For 11 crystals of 5 elements, the density and density of states near the Fermi level given below were calculated with PBEsol using VASP 6.6.1.

| crystal | structure | density (g/cm³) | DOS within 0.2 eV of the Fermi level (states/eV per atom) |
|---|---|---|---|
| AlGaCo2Cu2Ru2 | P4mm | 9.33 | 1.1 |
| CoCu4IrWMo | Amm2 | 12.80 | 1.0 |
| Al5CoCuIrRu2 | Pm | 8.44 | 0.3 |
| Ni2PdPtSiGe3 | Pm | 9.69 | 0.3 |
| PdPt2RuSi2Ge2 | Pm | 11.02 | 0.3 |
| CaZrRuPbO6 | F-43m | 6.94 | 0.3 |
| BaSrZrNbO6 | Pmmm | 6.08 | 0.2 |
| BaYMnCuO5 | P4mm | 6.32 | 0.2 |
| CsLaTiNbO6 | F-43m | 6.54 | 0.2 |
| SrCaHfNbO6 | F-43m | 6.24 | 0.2 |
| Au2HgSnTe2S2 | Fmm2 | 7.69 | 0.2 |

On the whole, the density increases with the density of states near the Fermi level, though the trend admits exceptions. AlGaCo2Cu2Ru2 has a higher density of states near the Fermi level than PdPt2RuSi2Ge2 (1.1 states/eV per atom against 0.3 states/eV per atom), yet its density is lower, at 9.33 g/cm³ against 11.02 g/cm³. Of all entries, the highest density belongs to CoCu4IrWMo (12.80 g/cm³) and the lowest density to BaSrZrNbO6 (6.08 g/cm³). The 5 crystals that contain oxygen have a mean density of 6.42 g/cm³. For the others, the mean is 9.83 g/cm³.